For 14 crystals of space group Pmmm, the formation energy and longitudinal speed of sound were calculated with PBE, using the unnamed plane-wave code. The values are collected below.

| crystal | formation energy (eV/atom) | longitudinal speed of sound (km/s) |
|---|---|---|
| Ti2CdPb | 0.054 | 4.103 |
| Zn2NiPd | −0.385 | 4.890 |
| Sn3Pb3Te5S | −0.336 | 3.262 |
| ZrHfSiGeO8 | −2.551 | 7.371 |
| HfWSiC | 0.369 | 4.757 |
| ZrVSi2 | −0.339 | 6.168 |
| HfVSi2 | −0.307 | 5.258 |
| NiPtW2 | −0.064 | 4.768 |
| BaSrHfTiO6 | −3.198 | 6.606 |
| Fe5Ni4Pt | −0.087 | 5.562 |
| TiVSi2 | −0.414 | 6.918 |
| HfPdWSi | −0.273 | 4.677 |
| NbVSi2 | −0.296 | 6.834 |
| TiNbSi2 | −0.445 | 6.583 |

On the whole, the formation energy falls as the longitudinal speed of sound rises: where the longitudinal speed of sound is higher, the formation energy tends to be lower. Compare NiPtW2 and Sn3Pb3Te5S: the longitudinal speed of sound is 4.768 km/s for NiPtW2 and 3.262 km/s for Sn3Pb3Te5S, while the formation energy is −0.064 eV/atom and −0.336 eV/atom. So here the higher longitudinal speed of sound goes with the higher formation energy. Of the crystals in the table, HfWSiC has the highest formation energy, 0.369 eV/atom, and BaSrHfTiO6 the lowest, −3.198 eV/atom.